The following table collects density, volume per atom and maximum zone-centre phonon frequency without LO shift for 15 crystals of three elements. These are calculated values, obtained with PET-MAD-S 1.6+D3(BJ) using UPET.

| crystal | structure | density (g/cm³) | volume per atom (Å³) | max. phonon at Γ, no LO shift (cm⁻¹) |
|---|---|---|---|---|
| K4ZnAs2 | R-3m | 2.50 | 35.2 | 339 |
| HfTiS4 | I-4 | 3.75 | 26.2 | 406 |
| Al4GaAs5 | Cm | 4.07 | 22.6 | 378 |
| Ag3PS4 | I-42m | 4.70 | 21.3 | 485 |
| Ca2SnO4 | Pbam | 4.84 | 12.9 | 616 |
| In2AsP | P-4m2 | 5.23 | 26.7 | 299 |
| ZnCdF4 | Cmmm | 5.31 | 13.2 | 507 |
| In5Sb3P2 | R3m | 5.44 | 30.6 | 321 |
| Sn2Se3S | C2/m | 5.52 | 25.4 | 303 |
| GaInSe3 | P6_3/mmc | 5.71 | 24.5 | 271 |
| ZnPbSe2 | R3m | 6.21 | 28.8 | 256 |
| BaZrO3 | cubic perovskite | 6.24 | 14.7 | 494 |
| GaInO3 | P6_3/mmc | 6.77 | 11.4 | 681 |
| LiTaO3 | R-3 | 7.19 | 10.9 | 777 |
| PdPtTe4 | P2_1/c | 9.19 | 24.5 | 154 |

If we compare the volume per atom with the maximum zone-centre phonon frequency without LO shift, we see a general tendency for a larger volume per atom to come with a lower maximum zone-centre phonon frequency without LO shift. K4ZnAs2 and PdPtTe4 are one example that goes against this tendency. K4ZnAs2 has the larger volume per atom (35.2 Å³ against 24.5 Å³), but its maximum zone-centre phonon frequency without LO shift is higher: 339 cm⁻¹ against 154 cm⁻¹. Likewise, In5Sb3P2 has a larger volume per atom than GaInSe3 (30.6 Å³ and 24.5 Å³), and still its maximum zone-centre phonon frequency without LO shift is higher, at 321 cm⁻¹ for In5Sb3P2 and 271 cm⁻¹ for GaInSe3. Among the crystals in the table, LiTaO3 has the highest maximum zone-centre phonon frequency without LO shift (777 cm⁻¹), and PdPtTe4 has the lowest maximum zone-centre phonon frequency without LO shift (154 cm⁻¹). If we take the 4 crystals that contain oxygen, their mean maximum zone-centre phonon frequency without LO shift is 642 cm⁻¹. For the remaining crystals it is 338 cm⁻¹.